## On the change in volume per atom, substitution energy and distance to the site's neighbours of tin-doped crystals

Calculations with SevenNet-0 in SevenNet 0.13.0 gave the change in volume per atom, substitution energy and distance to the site's neighbours listed here for 21 tin-doped crystals.

```
crystal,crystal structure,defect,change in volume (%),substitution energy (eV),mean distance to neighbours (Å)
FeBi2,I4/mcm,"Sn-doped, cell of 24 atoms",-1.049,-0.41,3.3351
Ga3SbAsP,P3m1,"Sn-doped, cell of 24 atoms",-0.349,0.41,2.6086
Sc3In,Cu3Au type,"Sn-doped, cell of 32 atoms",-0.117,-0.64,3.2065
AlGa3Sb4,Amm2,"Sn-doped, cell of 32 atoms",-0.031,0.39,2.6562
InAgAu3,P3m1,"Sn-doped, cell of 30 atoms",0.259,0.13,3.1110
Si7Ge,P-43m,"Sn-doped, cell of 32 atoms",1.110,0.44,2.5506
Al2AsP,P-3m1,"Sn-doped, cell of 48 atoms",1.164,1.21,2.7693
AlP,wurtzite,"Sn-doped, cell of 36 atoms",1.228,1.23,2.5535
TaMoN2,P-3m1,"Sn-doped, cell of 36 atoms",1.352,3.27,2.3104
AlCuSe2,I-42d,"Sn-doped, cell of 32 atoms",1.356,2.36,2.5833
GaRu3,P6_3/mmc,"Sn-doped, cell of 24 atoms",1.858,0.66,2.7655
SiGe2,C2/m,"Sn-doped, cell of 24 atoms",1.879,0.37,2.5791
AlGa2P3,P3m1,"Sn-doped, cell of 24 atoms",1.887,0.80,2.5390
Al2GaInN4,Pm,"Sn-doped, cell of 32 atoms",1.940,1.31,2.1161
AlPt,P2_13,"Sn-doped, cell of 32 atoms",2.090,2.94,2.8152
AlGaIn2N4,P3m1,"Sn-doped, cell of 32 atoms",2.171,2.55,2.1406
Al2Cu,antifluorite,"Sn-doped, cell of 24 atoms",2.246,0.56,2.5755
RuO2,P4_2/mnm,"Sn-doped, cell of 24 atoms",2.295,-1.25,2.0891
FeCo,CsCl type,"Sn-doped, cell of 32 atoms",2.957,0.94,2.5666
AlGa2N3,I-4m2,"Sn-doped, cell of 30 atoms",3.559,3.68,2.0922
C,Ia-3,"Sn-doped, cell of 32 atoms",8.411,6.01,1.9739
```

- Of all entries, the change in volume per atom was largest for Sn-doped C (8.411 %) and smallest for Sn-doped FeBi2 (−1.049 %).
- Where the change in volume per atom was larger, the distance to the site's neighbours was usually smaller.
- Sn-doped AlPt and Sn-doped Si7Ge went against this. Sn-doped AlPt had the larger change in volume per atom, 2.090 % against 1.110 %, but its distance to the site's neighbours, 2.8152 Å, was larger than the 2.5506 Å of Sn-doped Si7Ge.
- A further exception appeared when Sn-doped Al2Cu was compared with Sn-doped TaMoN2. Despite the larger change in volume per atom of Sn-doped Al2Cu (2.246 %, against 1.352 % for Sn-doped TaMoN2), the distance to the site's neighbours of Sn-doped Al2Cu came out larger: 2.5755 Å for Sn-doped Al2Cu and 2.3104 Å for Sn-doped TaMoN2.

The defects were neutral, and their energies were for atoms exchanged with the pure elements.